# Crystals that contain palladium and their calculated density, formation energy and volume per atom

For 7 crystals that contain palladium, I computed the density, formation energy and volume per atom with VASP at the PBE level, and the results are collected in the following table.

\begin{tabular}{lrrr}
\hline
crystal & density (g/cm³) & formation energy (eV/atom) & volume per atom (Å³) \\
\hline
TiFePdSi2 (I-4m2) & 6.2 & -0.46 & 14.26 \\
Ti2NiPdSi2 (Pmc2\_1) & 6.2 & -0.84 & 14.08 \\
SrPdO2 (P4/mmm) & 6.4 & -1.62 & 14.57 \\
AuPdSb8 (C222) & 8.0 & 0.02 & 26.59 \\
In2NiCu2Pd (P-6m2) & 9.2 & -0.10 & 15.78 \\
MnPd3 (I4/mmm) & 10.3 & -0.22 & 15.14 \\
Ga2Pd3Pt3 (Fmmm) & 14.3 & -0.44 & 15.19 \\
\hline
\end{tabular}

The table shows a general trend of higher formation energies in crystals with larger volumes per atom. Compared with TiFePdSi2, SrPdO2 has a larger volume per atom, 14.57 Å³ against 14.26 Å³. Its formation energy, however, is lower: -1.62 eV/atom for SrPdO2 and -0.46 eV/atom for TiFePdSi2. Of the crystals in the table, AuPdSb8 has the largest volume per atom (26.59 Å³) and Ti2NiPdSi2 the smallest (14.08 Å³).